**Calculated change in volume per atom and distance to the site's neighbours for point defects in crystals that contain sulfur**

Below are 18 point defects in crystals that contain sulfur with their change in volume per atom and distance to the site's neighbours, each calculated with r2SCAN using the unnamed plane-wave code.

| crystal | crystal structure | defect | change in volume (%) | mean distance to neighbours (Å) |
|---|---|---|---|---|
| Hg2TeS | P-4m2 | 25% Br, −0.5% biaxial strain in the (001) plane | 4.103 | 3.05 |
| Hg2SeS | P3m1 | Br-doped, cell of 32 atoms | 2.638 | 2.99 |
| BaMo6S8 | R-3 | 8.33% Bi | 3.974 | 2.95 |
| ZnHg3Se2S2 | Pmm2 | Br-doped, cell of 32 atoms | 1.938 | 2.93 |
| Cd3SeS2 | Imm2 | Br-doped, cell of 30 atoms | 2.935 | 2.90 |
| Mg4TeS3 | Pm | Bi-doped, cell of 32 atoms | 0.263 | 2.84 |
| ThSiS | I4/mmm | O-doped, cell of 30 atoms | -1.893 | 2.81 |
| MnS | R-3m | As-doped, cell of 28 atoms | 0.266 | 2.59 |
| ZnCd6Se3S4 | R3m | As-doped, cell of 42 atoms | 0.542 | 2.59 |
| Cd3Hg2SeS4 | R3m | 25% In | 1.381 | 2.58 |
| Mo6SnS8 | R-3 | Br-doped, cell of 30 atoms | 1.270 | 2.58 |
| Zn5HgSeS5 | P3m1 | Te-doped, cell of 48 atoms | 1.717 | 2.56 |
| ZnS | P6_3mc | Au-doped, cell of 48 atoms | 0.558 | 2.45 |
| SnS2 | Fd-3m | Ir-doped, cell of 24 atoms | -1.155 | 2.38 |
| FePS | P2_1/c | Os-doped, cell of 36 atoms | 1.544 | 2.32 |
| In4SeS3 | Pm | N-doped, cell of 32 atoms | -3.852 | 2.12 |
| CsFeS2 | Immm | N-doped, cell of 32 atoms | -2.129 | 1.76 |
| ZnSiCS | R3m | N-doped, cell of 28 atoms | -0.579 | 1.65 |

The largest distance to the site's neighbours belongs to Hg2TeS with 25% Br, the smallest to N-doped ZnSiCS. Where the change in volume per atom is larger, the distance to the site's neighbours is mostly larger as well. Os-doped FePS runs against this: its change in volume per atom is larger than that of O-doped ThSiS (1.544 % against -1.893 %), but its distance to the site's neighbours is smaller (2.32 Å against 2.81 Å). The tendency also fails for Te-doped Zn5HgSeS5 and Bi-doped Mg4TeS3. Although the change in volume per atom of Te-doped Zn5HgSeS5 is larger (1.717 % against 0.263 %), its distance to the site's neighbours is smaller (2.56 Å against 2.84 Å for Bi-doped Mg4TeS3). Averaged over the 5 crystals that contain mercury, the distance to the site's neighbours is 2.82 Å. The remaining crystals average 2.46 Å.